Values of volume per atom and density for 9 crystals of space group P4/mmm that contain bismuth. They were calculated in UPET 0.3.1 with PET-OMat-S. The column for mean atomic mass is not computed. It is taken from the chemical formula.

```
crystal    volume per atom (Å³)  mean atomic mass (u)  density (g/cm³)
Ca2TaBiO6                  15.3                  56.6             6.15
GdBi2IO4                   19.3                  95.8             8.26
Ba2TaBiO6                  16.3                  76.1             7.73
AgBiS2                     22.6                  95.2             7.00
LaGa2BiO6                  11.9                  58.3             8.11
CuPbBi2                    26.9                 172.2            10.64
AuBi                       24.1                 203.0            13.99
La2BiSb                    36.0                 152.1             7.01
Sr2TaBiO6                  15.7                  66.1             7.00
```

The density follows the mean atomic mass in most cases. A higher mean atomic mass tends to mean a higher density. An example that breaks the trend is AgBiS2, whose mean atomic mass of 95.2 u is higher than the 58.3 u of LaGa2BiO6, but whose density of 7.00 g/cm³ is lower than the 8.11 g/cm³ of LaGa2BiO6. AgBiS2: heavier atoms than LaGa2BiO6, yet less dense. Cause: volume per atom 22.6 Å³ against 11.9 Å³. Down one group: Ca2TaBiO6 6.15 g/cm³, Sr2TaBiO6 7.00 g/cm³, Ba2TaBiO6 7.73 g/cm³. The density rises at each step. The 5 crystals that contain oxygen have a mean density of 7.45 g/cm³. The others have a mean density of 9.66 g/cm³.

Some of these crystals exist only on paper. Calculations of this kind cannot tell which ones can be made.